## Crystals of space group P6/mmm, calculated Fermi velocities

Calculations with SCAN in GPAW 26.7.0 gave the Fermi velocities shown here. The set covers 6 crystals of space group P6/mmm. Before these calculations, the geometries were relaxed with r2SCAN. The mean atomic mass is not a calculated result. It follows from the formula.

| crystal | mean Fermi velocity (×10⁵ m/s) | mean atomic mass (u) |
|---|---|---|
| LaAg2 | 4.74 | 118.22 |
| LaAu2 | 5.00 | 177.62 |
| LaCu2 | 5.72 | 88.67 |
| ZrAl2 | 6.66 | 48.40 |
| HfSi2 | 7.96 | 78.22 |
| ZrC2 | 8.65 | 38.42 |

Of all entries, ZrC2 shows the highest Fermi velocity, 8.65 ×10⁵ m/s. At the other end is LaAg2, with 4.74 ×10⁵ m/s. In most cases, where the mean atomic mass is higher, the Fermi velocity is lower. LaAu2 goes against this. Its mean atomic mass is higher than that of LaAg2 (177.62 u against 118.22 u). Yet its Fermi velocity is higher (5.00 ×10⁵ m/s against 4.74 ×10⁵ m/s). Only one element is swapped, moving down its group. The Fermi velocity shows no steady trend: LaCu2 5.72 ×10⁵ m/s, LaAg2 4.74 ×10⁵ m/s, LaAu2 5.00 ×10⁵ m/s.